This table covers 12 crystals that contain antimony. Its columns give the density, effective electron mass, band gap and effective hole mass, computed with PBE using VASP.

| crystal | density (g/cm³) | electron mass (mₑ) | band gap (eV) | hole mass (mₑ) |
|---|---|---|---|---|
| SiSb2O5 (Cmc2_1) | 5.2 | 0.40 | 2.602 | 2.06 |
| K3SbS4 (Cmc2_1) | 2.5 | 0.57 | 2.173 | 1.63 |
| Ti2AgSbO6 (R3) | 5.1 | 1.31 | 2.183 | 1.54 |
| Zr4Co4BiSb3 (P-43m) | 8.5 | 1.69 | 1.018 | 1.34 |
| Cs3Sb2Cl9 (P321) | 3.2 | 1.06 | 2.406 | 0.98 |
| Cs5AuSb2 (R-3m) | 4.8 | 0.20 | 0.735 | 0.78 |
| Tl3SbTe3 (R3m) | 7.0 | 0.20 | 0.580 | 0.78 |
| Ba4NaSb3O (I4/mcm) | 4.9 | 0.48 | 0.609 | 0.69 |
| Ag3SbS3 (R3c) | 5.4 | 0.43 | 0.945 | 0.55 |
| Ca8BiSb3O2 (Amm2) | 4.2 | 0.22 | 0.909 | 0.24 |
| Al5GaSb2As4 (P1) | 4.0 | 0.08 | 0.862 | 0.17 |
| Al5Ga3Sb2As6 (Cm) | 4.3 | 0.05 | 0.564 | 0.13 |

Zr4Co4BiSb3 has the largest effective electron mass here, 1.69 mₑ. Al5Ga3Sb2As6 has the smallest, 0.05 mₑ. Put the effective electron mass next to the band gap. Where the effective electron mass is larger, the band gap is mostly larger as well. Not every pair follows this. For Zr4Co4BiSb3, the effective electron mass is 1.69 mₑ, above the 0.40 mₑ of SiSb2O5. But the band gap of Zr4Co4BiSb3 is 1.018 eV, which is smaller than the 2.602 eV of SiSb2O5.

PBE usually gives volumes slightly larger than measured. So its densities come out slightly too low.